# Table of effective hole mass and minimum direct gap for crystals of space group P-3m1

The table holds calculated effective hole mass and minimum direct gap. It covers 8 crystals of space group P-3m1. The method is PBE, and the program is SIESTA 5.4.2. The input structures had been relaxed with PBEsol. The mean atomic mass follows directly from the formula of each crystal.

```
crystal     hole mass (mₑ)  mean atomic mass (u)  minimum direct gap (eV)
ScAl2InO6              1.6                    31                    3.159
ScGa2InO6              2.1                    40                    2.350
LuGa2InO6              2.4                    53                    1.840
LaSc2BiO6              1.6                    53                    2.194
Hf2TiO6                0.7                    56                    2.050
Ba3Nb2SnO9             0.5                    57                    1.129
Ba3Nb2PbO9             0.6                    63                    2.178
Hf2SnO6                1.0                    64                    3.105
```

The effective hole mass ranges from 0.5 mₑ for Ba3Nb2SnO9 to 2.4 mₑ for LuGa2InO6. A larger effective hole mass tends to go with a lower mean atomic mass.

LuGa2InO6 and ScAl2InO6 are one exception to this. The effective hole mass of LuGa2InO6 is larger (2.4 mₑ against 1.6 mₑ). Its mean atomic mass is higher (53 u against 31 u). A further case runs against the tendency. For Hf2SnO6, the effective hole mass is 1.0 mₑ, and for Ba3Nb2SnO9 it is 0.5 mₑ. The mean atomic mass of Hf2SnO6 is higher, at 64 u compared to 57 u for Ba3Nb2SnO9. The mean effective hole mass is 2.0 mₑ for the 3 crystals that contain indium. For the remaining crystals it is 0.9 mₑ.